## Calculated shear modulus, volume per atom and lattice parameter c of crystals of the NiAs type

Listed below are the shear modulus, volume per atom and lattice parameter c of 8 crystals of the NiAs type, as calculated with PET-OMAD-S using UPET.

```
crystal,shear modulus (GPa),volume per atom (Å³),c (Å)
AlSb,17.15,23.069,6.3181
SiC,175.10,8.343,4.7298
AlAs,27.96,18.021,5.9308
AlP,39.25,15.889,5.7201
ScN,131.39,11.511,5.4592
PdGe,31.18,16.512,5.5297
GaAs,11.48,18.981,6.2813
RhSn,32.99,18.692,5.6869
```

The lattice parameters c and shear moduli in the table are broadly anticorrelated: crystals with a larger lattice parameter c mostly show a lower shear modulus. This trend is not followed by AlP and PdGe. For AlP, the lattice parameter c is 5.7201 Å and the shear modulus is 39.25 GPa, while for PdGe they are 5.5297 Å and 31.18 GPa. Thus the lattice parameter c of AlP is larger, but its shear modulus is higher. Along the series AlP 5.7201 Å, AlAs 5.9308 Å, AlSb 6.3181 Å, in which one element is replaced by the one below it in the same group, the lattice parameter c increases at each step.